Each row of the table belongs to one of 9 crystals of space group P2 that contain oxygen and gives effective electron mass, lattice parameter a and band gap, calculated with r2SCAN in VASP 6.6.1.

```
crystal      electron mass (mₑ)  a (Å)  band gap (eV)
HfSiGeO6                  0.610   5.31           5.07
ZrSiGeO6                  0.687   5.31           5.16
Si2GeSn3O12               0.479   5.10           3.15
TiSiGeO6                  3.216   5.28           4.74
ZrTiGe2O8                 1.794   5.37           3.02
V2GaInO8                  2.201   4.59           1.92
SiGePbO6                  0.669   5.41           2.11
LuScNb2O8                 2.084   4.94           4.01
SiGe2Sn3O12               0.430   5.11           2.95
```

At the top of the range, SiGePbO6 reaches a lattice parameter a of 5.41 Å. At the bottom stands V2GaInO8 with 4.59 Å. Here, knowing the effective electron mass of a crystal says little about its lattice parameter a.